## Values of lattice parameter a and band gap for crystals of space group Pmm2 that contain bromine

The 16 crystals of space group Pmm2 that contain bromine below are listed with their lattice parameter a and band gap, computed by PBE+D3(BJ) in VASP 6.6.1. These results do not establish that every crystal listed can be made. Some of the crystals exist only on paper.

\begin{tabular}{lrr}
\hline
crystal & a (Å) & band gap (eV) \\
\hline
MgPbI2Br2 & 4.34 & 2.3 \\
CdHg3I5Br3 & 4.32 & 1.1 \\
CdHg3I3Br5 & 4.31 & 1.2 \\
CdHgI2Br2 & 4.30 & 1.4 \\
SrPbAsBr & 4.29 & 0.3 \\
CdHg3I2Br6 & 4.25 & 1.2 \\
CdHg3Br8 & 4.18 & 1.5 \\
LaSbBr2N2 & 3.76 & 0.0 \\
LaNbBr2N2 & 3.68 & 0.7 \\
LaVBr2N2 & 3.57 & 0.0 \\
VBiAs2Br2 & 3.51 & 0.0 \\
ZrTiBr2N2 & 3.48 & 1.0 \\
Ni2PBr2Cl & 3.48 & 0.0 \\
CdGeBr2O2 & 3.43 & 0.0 \\
V2BrClO2 & 3.37 & 0.0 \\
ZrMoPBr & 3.27 & 0.0 \\
\hline
\end{tabular}

No crystal in the table exceeds MgPbI2Br2 in lattice parameter a (4.34 Å), and none falls below ZrMoPBr (3.27 Å). Crystals with a larger lattice parameter a tend to have a larger band gap. The trend does not hold for LaSbBr2N2 relative to ZrTiBr2N2: lattice parameter a 3.76 Å against 3.48 Å, band gap 0.0 eV against 1.0 eV. The crystal with the larger lattice parameter a thus has the smaller band gap. The 5 crystals that contain iodine have a mean lattice parameter a of 4.30 Å, the remaining ones 3.64 Å.